**Table of formation energies for crystals that contain molybdenum**

The 12 crystals that contain molybdenum below are listed with their formation energies, computed by PBEsol in GPAW 26.7.0. Unlike the other columns, the mean atomic mass requires no calculation beyond the formula.

| crystal | structure | mean atomic mass (u) | formation energy (eV/atom) |
|---|---|---|---|
| NbW2Mo | P2/m | 139.13 | -0.07 |
| Nb5Pt2Mo | P-4m2 | 118.83 | -0.37 |
| NiMo6Te8 | R-3 | 110.35 | -0.17 |
| FeCoPtMo | P4/nmm | 101.45 | -0.11 |
| Ta2Co11NiMo2 | Amm2 | 78.80 | -0.19 |
| VMoGe4 | P2_1/m | 72.90 | -0.24 |
| TaMoO4 | P-42_1m | 56.82 | -2.33 |
| WMoO5 | C2/m | 51.40 | -2.05 |
| AlMo4S8 | F-43m | 51.33 | -0.94 |
| Al8NiCuMo2 | P4/mmm | 44.17 | -0.23 |
| CrMoC2S2 | P2/m | 39.35 | 0.46 |
| MoB4 | Immm | 27.84 | -0.21 |

Within this set, the formation energy gives no useful indication of the mean atomic mass. CrMoC2S2 has the highest formation energy in the table, 0.46 eV/atom. The lowest is that of TaMoO4, -2.33 eV/atom.